With PET-OMat-S in UPET, the maximum zone-centre phonon frequency without LO shift, minimum optical phonon frequency and volume per atom were calculated for 16 crystals of space group Cm. The results are listed in the table.

<table>
<tr><th>crystal</th><th>max. phonon at Γ, no LO shift (cm⁻¹)</th><th>min. optical phonon at Γ (cm⁻¹)</th><th>volume per atom (Å³)</th></tr>
<tr><td>Ni3CuSn2Bi</td><td>226.6</td><td>62.4</td><td>17.52</td></tr>
<tr><td>GaIn2SbAs2</td><td>229.2</td><td>46.2</td><td>29.69</td></tr>
<tr><td>Al2In4Sb3As3</td><td>311.2</td><td>27.8</td><td>30.69</td></tr>
<tr><td>AlIn2SbAs2</td><td>324.3</td><td>47.4</td><td>29.50</td></tr>
<tr><td>Ga4SbAsP2</td><td>344.5</td><td>50.7</td><td>23.68</td></tr>
<tr><td>AlGa4As5</td><td>348.0</td><td>67.3</td><td>23.76</td></tr>
<tr><td>Ta3AlCo6Ir2</td><td>359.5</td><td>-69.4</td><td>13.41</td></tr>
<tr><td>Li3Fe3Se4</td><td>377.0</td><td>51.4</td><td>19.75</td></tr>
<tr><td>GeSn6C</td><td>509.9</td><td>23.8</td><td>29.30</td></tr>
<tr><td>Y2In3BAs6</td><td>567.1</td><td>-88.5</td><td>26.80</td></tr>
<tr><td>Ti2Nb3VN6</td><td>639.8</td><td>-58.5</td><td>10.26</td></tr>
<tr><td>Al2GaIn3N6</td><td>683.3</td><td>88.3</td><td>13.47</td></tr>
<tr><td>AlWMo2N4</td><td>817.6</td><td>98.4</td><td>12.31</td></tr>
<tr><td>Si2SnC3</td><td>855.5</td><td>110.9</td><td>12.36</td></tr>
<tr><td>Al2B2PN3</td><td>1334.2</td><td>-106.0</td><td>11.02</td></tr>
<tr><td>YSc4B2N7</td><td>1400.9</td><td>114.4</td><td>12.05</td></tr>
</table>

In most cases, a higher maximum zone-centre phonon frequency without LO shift goes with a smaller volume per atom. Exceptions may occur. One exception is GeSn6C compared with Ni3CuSn2Bi: GeSn6C has the higher maximum zone-centre phonon frequency without LO shift of the two (509.9 cm⁻¹ against 226.6 cm⁻¹), yet its volume per atom is larger (29.30 Å³ against 17.52 Å³). At the top of the range in volume per atom stands Al2In4Sb3As3, with 30.69 Å³. At the bottom stands Ti2Nb3VN6, with 10.26 Å³. In the table, imaginary phonon frequencies are given as negative numbers. A negative entry indicates that the structure is not stable in this form. The calculations leave open whether all of these crystals can be made. Some are known only on paper.